# Results for point defects in crystals that contain barium: defect formation energy and maximum gap near the Fermi level

The table lists the defect formation energy and maximum gap near the Fermi level of 10 point defects in crystals that contain barium, calculated with LDA in Quantum ESPRESSO 7.5.

| crystal | crystal structure | defect | defect formation energy (eV) | max. gap near the Fermi level (eV) |
|---|---|---|---|---|
| Ba3SrTa2O9 | P-3m1 | Ta vacancy, cell of 29 atoms | 18.57 | 2.117 |
| Ba2ZrTiO6 | P4mm | Ti vacancy, cell of 39 atoms | 16.53 | 2.730 |
| BaSrTi2O6 | Cm | Ti vacancy (site 1 of 2), cell of 29 atoms | 15.65 | 1.710 |
| Ba2SrTi3O9 | P4mm | Ti vacancy (site 2 of 3), cell of 29 atoms | 15.60 | 1.953 |
| Ba2CaWO6 | I4/m | O vacancy (4-fold site), cell of 29 atoms | 6.51 | 2.693 |
| BaTiO3 | cubic perovskite | O vacancy, cell of 39 atoms | 5.62 | 2.010 |
| Ba2Sr2RuMoO8 | Amm2 | Ba vacancy (site 2 of 2), cell of 27 atoms | 5.13 | 0.304 |
| Ba2PCl | R-3m | P-on-Cl antisite, cell of 28 atoms | 4.47 | 0.699 |
| BaTe | rock salt | Ba vacancy, cell of 31 atoms | 2.64 | 1.460 |
| Ba2TaAlO6 | P4/mmm | O interstitial, cell of 31 atoms | 1.04 | 0.367 |

- Crystals with a higher defect formation energy tend to have a larger maximum gap near the Fermi level as well, though not without exception.
- The trend does not hold for the Ti vacancy in BaSrTi2O6 and the O vacancy in Ba2CaWO6. Although the Ti vacancy in BaSrTi2O6 has the higher defect formation energy, 15.65 eV compared with 6.51 eV, its maximum gap near the Fermi level of 1.710 eV is smaller than that of the O vacancy in Ba2CaWO6, 2.693 eV.
- With 2.730 eV, the maximum gap near the Fermi level of the Ti vacancy in Ba2ZrTiO6 is the largest in the table. The maximum gap near the Fermi level of the Ba vacancy in Ba2Sr2RuMoO8, 0.304 eV, is the smallest.
- A mean maximum gap near the Fermi level of 2.101 eV is found for the 4 crystals that contain titanium, against 1.273 eV for the remaining ones.

All defects are taken as neutral. Their energies refer to atoms exchanged with the pure elements.